**Computed Debye temperature, Young's modulus and mean nearest-neighbour distance across crystals of space group I4mm that contain sulfur**

Calculations with PET-OMAD-S in UPET 0.3.1 provided the Debye temperature, Young's modulus and mean nearest-neighbour distance of 10 crystals of space group I4mm that contain sulfur, which are summarized in the table below.

| crystal | elastic Debye temperature (K) | Young's modulus (GPa) | mean nearest-neighbour distance (Å) |
|---|---|---|---|
| Hg4PbSe2S3 | 180.24 | 58 | 2.66 |
| Zr2Hf2Si4Se3S | 410.18 | 187 | 2.64 |
| ZrHf3Si4Se2S2 | 407.92 | 196 | 2.62 |
| K4Li4Te3S | 227.73 | 32 | 2.88 |
| K4Li4SeS3 | 325.14 | 43 | 2.74 |
| K4Li4Se3S | 279.62 | 39 | 2.79 |
| K4Li4TeS3 | 294.48 | 39 | 2.76 |
| Zr2Hf2Si4SeS3 | 449.29 | 205 | 2.60 |
| Zr3HfSi4Se2S2 | 445.70 | 190 | 2.62 |
| Ba3Zr2Te3S4 | 194.41 | 44 | 2.76 |

When the crystals are compared pairwise, the one with the higher Young's modulus mostly has the smaller mean nearest-neighbour distance. Against this trend, Ba3Zr2Te3S4 has a higher Young's modulus than K4Li4SeS3 (44 GPa versus 43 GPa), and still the mean nearest-neighbour distance of Ba3Zr2Te3S4 is larger: 2.76 Å against 2.74 Å.

Not every crystal considered here is necessarily one that can be made. The calculations do not decide this, and some of the structures exist only on paper.